Listed below are 10 point defects in crystals that contain carbon together with their change in volume per atom, substitution energy and distance to the site's neighbours, each obtained from a PBEsol calculation in the unnamed code.

```
crystal      crystal structure                                                                 defect  change in volume (%)  substitution energy (eV)  mean distance to neighbours (Å)
K2PtC2                   P-3m1                                              N-doped, cell of 30 atoms                  0.21                      -1.0                            1.217
ZnCN2                    I-42d                                             Se-doped, cell of 32 atoms                  4.71                       2.6                            1.910
Ga2CO                      R3m                                              N-doped, cell of 28 atoms                 -0.73                       1.9                            1.977
Cr23C6                   Fm-3m                                              N-doped, cell of 29 atoms                 -0.27                      -0.5                            2.066
HfSiC2                  Cmc2_1  Ga-doped, +1.5% biaxial strain in the (10-10) plane, cell of 32 atoms                  0.55                       1.7                            2.095
TiTaC                     Imma                                             Nb-doped, cell of 24 atoms                  0.30                       0.4                            2.176
Ti3Ta3Al2C4               P3m1                                             Zr-doped, cell of 48 atoms                  0.98                       0.3                            2.200
Nb2W2CN3                    Pm                                             Mo-doped, cell of 24 atoms                 -0.08                      -0.2                            2.203
Ta3NbC4                   Cmmm                                             Sn-doped, cell of 32 atoms                  1.16                       5.6                            2.247
Nb2GaC                P6_3/mmc                                             Si-doped, cell of 32 atoms                 -0.51                      -0.1                            2.941
```

At 2.941 Å, the distance to the site's neighbours of Si-doped Nb2GaC exceeds that of every other entry, and at 1.217 Å, the distance to the site's neighbours of N-doped K2PtC2 is below all the rest. There is no evident trend linking the substitution energy to the distance to the site's neighbours across these entries. Mo-doped Nb2W2CN3 and Sn-doped Ta3NbC4 are practically level in distance to the site's neighbours, with 2.203 Å and 2.247 Å, yet their substitution energy differs clearly, being -0.2 eV for the former and 5.6 eV for the latter. All defects are taken as neutral, with energies referred to exchange of atoms with the pure elements.